### Table of shear modulus and formation energy for crystals of four elements

The shear modulus and formation energy of 9 crystals of four elements were calculated with MACE-MPA-0. The program was MACE 0.3.16. The results are in the table.

```
crystal              shear modulus (GPa)  formation energy (eV/atom)
OsMoTe2Se2 (P2/m)                  41.19                      -0.087
Al2Ga2PN3 (Cm)                     63.69                      -0.640
Hf4Ni4Si3Ge (P-43m)                76.38                      -0.759
TaV2CN2 (P3m1)                     81.32                      -0.668
Hf2Ti2CN (P2)                      90.34                      -0.946
CrFeNi3Pt3 (P-4m2)                 92.12                      -0.179
Ta3Nb3CN5 (Pm)                     95.26                      -0.858
ScAlIn2N4 (C2/m)                  105.17                      -0.573
Fe6CoNiB8 (Pm)                    140.34                      -0.353
```

There is no clear connection between the shear modulus and the formation energy in these data. 5 crystals in the table contain nitrogen. Their mean formation energy is -0.737 eV/atom. The other crystals have a mean formation energy of -0.344 eV/atom.